The table gives the band gap and electron affinity of 19 films with (100) faces, all of which I computed at the PBE level using VASP. All structures were relaxed with PBEsol prior to the calculations reported here.

| crystal | crystal structure | film | band gap (eV) | electron affinity (eV) |
|---|---|---|---|---|
| BaCO3(100) | C2/m | 10.1 Å | 3.8 | 1.372 |
| ZrO2(100) | P4_2/nmc | 7.2 Å | 3.5 | 2.371 |
| Li2ScInO4(100) | I-4m2 | 8.5 Å | 2.6 | 2.645 |
| Mg3H2Cl4(100) | – | 7 Å, Cl at the surface | 4.5 | 2.904 |
| CuAgS(100) | Cmcm | 3.9 Å | 2.4 | 2.962 |
| AlBN2(100) | Pmn2_1 | 4.2 Å | 2.2 | 2.984 |
| MgSiO3(100) | C2/m | 5.2 Å | 2.9 | 3.370 |
| Si2Ge3Sn(100) | I-4m2 | 8.1 Å, H-capped | 0.9 | 3.515 |
| GaIn2Sb2As(100) | Imm2 | 8.8 Å | 0.8 | 3.796 |
| ZnCl2(100) | Pna2_1 | 12.8 Å | 3.3 | 3.816 |
| Zr4As4C(100) | I4/mmm | 9.3 Å | 0.3 | 4.130 |
| LaSbTe(100) | P4/nmm | 8.7 Å | 0.1 | 4.154 |
| Sc2GeTe4(100) | I-4m2 | 5.8 Å | 0.7 | 4.197 |
| YAgTe2(100) | P-42_1m | 17.3 Å | 0.7 | 4.550 |
| Zr2SeO3(100) | – | 10 Å, Se at the surface | 0.7 | 4.972 |
| LaNbSi2O8(100) | I-4m2 | 3.4 Å | 1.4 | 5.285 |
| HfMoO5(100) | Pmn2_1 | 9.6 Å | 1.5 | 5.448 |
| CaHgF4(100) | Cmmm | 10.9 Å | 1.8 | 5.992 |
| PbO2(100) | Pbcn | 10.1 Å | 0.2 | 7.515 |

At the upper end of the electron affinity values lies PbO2(100) with 7.515 eV. At the lower end lies BaCO3(100) with 1.372 eV. A larger band gap mostly goes along with a smaller electron affinity in this set. An exception is found for CaHgF4(100) and Zr4As4C(100): the band gap of CaHgF4(100) is larger (1.8 eV against 0.3 eV), yet its electron affinity is larger (5.992 eV against 4.130 eV). The tendency fails as well for HfMoO5(100) against LaSbTe(100): the band gap is larger for HfMoO5(100) (1.5 eV vs. 0.1 eV), but the electron affinity of HfMoO5(100) is larger (5.448 eV vs. 4.154 eV).